**Minimum direct gap, formation energy and effective electron mass in a set of crystals of space group Cm**

For 13 crystals of space group Cm, I computed the minimum direct gap, formation energy and effective electron mass with GPAW at the r2SCAN level, and the results are collected in the following table. Such calculations cannot establish that all of these crystals can be made. Some of them have only been described on paper.

\begin{tabular}{lrrr}
\hline
crystal & minimum direct gap (eV) & formation energy (eV/atom) & electron mass (mₑ) \\
\hline
Bi3AsTe5Se & 0.74 & -0.202 & 0.15 \\
AlGa2BAs4 & 0.94 & -0.289 & 0.28 \\
InBi3Te5Se & 0.96 & -0.306 & 0.27 \\
AlIn5P6 & 1.37 & -0.440 & 0.10 \\
Al2In3As5 & 0.93 & -0.483 & 0.07 \\
Al6SbAs3P2 & 1.93 & -0.583 & 0.33 \\
Cd5Te3Se2 & 0.95 & -0.631 & 0.09 \\
LuScIn2N4 & 1.72 & -0.993 & 0.18 \\
Al3InN4 & 2.77 & -1.150 & 0.26 \\
Hf2GeSnO8 & 3.44 & -2.674 & 0.47 \\
ScAl2InO6 & 3.43 & -2.922 & 0.48 \\
CaZrO3 & 3.63 & -3.489 & 1.21 \\
LaY5Al2O12 & 5.20 & -3.717 & 0.60 \\
\hline
\end{tabular}

- The effective electron mass is largest for CaZrO3 and smallest for Al2In3As5, with values of 1.21 mₑ and 0.07 mₑ.
- As a tendency, the minimum direct gap and the effective electron mass rise together: the crystals whose minimum direct gap is larger are mostly those whose effective electron mass is larger.
- Compared with AlGa2BAs4, AlIn5P6 has a larger minimum direct gap, 1.37 eV against 0.94 eV. Its effective electron mass, however, is smaller: 0.10 mₑ for AlIn5P6 and 0.28 mₑ for AlGa2BAs4.
- Taking the 4 crystals that contain oxygen as a group, I obtain a mean effective electron mass of 0.69 mₑ, against 0.19 mₑ for all other entries.